The table lists the electron affinity and band gap of 6 films that contain tin, calculated with PBE in GPAW.

| crystal | crystal structure | film | electron affinity (eV) | band gap (eV) |
|---|---|---|---|---|
| GeSn(10-10) | P-3m1 | 3.8 Å, H-capped | 4.2 | 0.381 |
| MgSnAs2(11-20) | R3m | 8.6 Å | 4.5 | 0.563 |
| GeSnO4(010) | P2_1/c | 7.0 Å | 6.3 | 1.693 |
| SiSn(100) | Pmma | 4.2 Å, H-capped | 3.2 | 1.749 |
| TiSnPb2O6(010) | Amm2 | 12.0 Å | 3.3 | 2.054 |
| SnC(11-20) | wurtzite | 3.6 Å, H-capped | 1.8 | 3.648 |

As a tendency, crystals whose band gap is larger have a smaller electron affinity. The tendency does not hold for GeSnO4(010) and GeSn(10-10): the band gap of GeSnO4(010) is larger (1.693 eV against 0.381 eV), but its electron affinity, 6.3 eV, is larger than that of GeSn(10-10), 4.2 eV. Of the crystals listed, SnC(11-20) has the largest band gap, at 3.648 eV, and GeSn(10-10) the smallest band gap, at 0.381 eV.